### Calculated shear modulus, maximum zone-centre phonon frequency without LO shift, formation energy and elastic constant C12 of crystals of space group P3m1

The following table gives calculated values of shear modulus, maximum zone-centre phonon frequency without LO shift, formation energy and elastic constant C12 for 10 crystals of space group P3m1. All values were obtained with MACE-MPA-0 in MACE.

```
crystal        shear modulus (GPa)  max. phonon at Γ, no LO shift (cm⁻¹)  formation energy (eV/atom)  C12 (GPa)
Ca4AlGa3Si4H4                38.48                               1206.20                       −0.42      46.90
Zr2Nb4C3N3                  147.62                                627.66                       −0.93     193.07
Ti2TaWN4                    135.16                                520.66                       −1.09     221.67
Al3Sb2As                     26.25                                322.72                       −0.24      37.67
Mo2Si3C5                     91.70                                720.81                        0.07      81.36
VGaGeC                       22.65                                515.78                        0.22      78.64
MgCdHg8Se10                  12.88                                257.13                       −0.36      34.92
Cd6SeS5                      14.01                                272.42                       −0.64      43.35
Ga6As5P                      34.43                                339.43                       −0.36      51.70
HfCr2WN4                    108.61                                535.65                       −0.58     155.99
```

A higher elastic constant C12 is, for the most part, accompanied by a higher shear modulus. VGaGeC departs from this trend. Its elastic constant C12 is higher than that of Ca4AlGa3Si4H4 (78.64 GPa against 46.90 GPa), yet its shear modulus is lower (22.65 GPa against 38.48 GPa). Of the crystals in the table, 3 contain nitrogen. Their mean shear modulus is 130.46 GPa, while that of the remaining crystals is 34.34 GPa.

Whether all of these crystals can actually be made is not something calculations of this kind reveal, and several exist only on paper.